# Crystals of two elements: calculated mean nearest-neighbour distance and density

Using SIESTA, I obtained the mean nearest-neighbour distance and density of 12 crystals of two elements at the vdW-DF-C09 level. These calculated values are listed in the table. I obtained the mean atomic mass from the chemical formula alone, not from the calculations.

| crystal | mean nearest-neighbour distance (Å) | density (g/cm³) | mean atomic mass (u) |
|---|---|---|---|
| SiC (zinc blende) | 1.901 | 3.15 | 20.05 |
| TiO2 (Pa-3) | 1.982 | 4.65 | 26.62 |
| WO3 (ReO3 type) | 1.907 | 6.94 | 57.96 |
| Mo3N2 (R3m) | 2.150 | 9.43 | 63.17 |
| Ti2Cd (I4/mmm) | 2.806 | 6.52 | 69.38 |
| GaSb (P4_2/mnm) | 2.661 | 5.13 | 95.74 |
| Sb2Se3 (R-3m) | 2.864 | 5.91 | 96.09 |
| IrSi (P2_13) | 2.482 | 13.65 | 110.15 |
| Ga2Au (antifluorite) | 2.667 | 9.56 | 112.14 |
| CdSb (Pbca) | 2.808 | 6.76 | 117.09 |
| InSb (R-3m) | 3.043 | 6.97 | 118.29 |
| HgSe (zinc blende) | 2.689 | 7.76 | 139.78 |

Of the crystals in the table, InSb has the largest mean nearest-neighbour distance, 3.043 Å, and SiC has the smallest, 1.901 Å. The mean nearest-neighbour distance and the mean atomic mass broadly go together in this table. A larger mean nearest-neighbour distance usually comes with a higher mean atomic mass. I find a departure from this tendency in Ti2Cd and IrSi. The mean nearest-neighbour distance is 2.806 Å for Ti2Cd and 2.482 Å for IrSi, so it is larger for Ti2Cd, yet the mean atomic mass of Ti2Cd, 69.38 u, is lower than the 110.15 u of IrSi.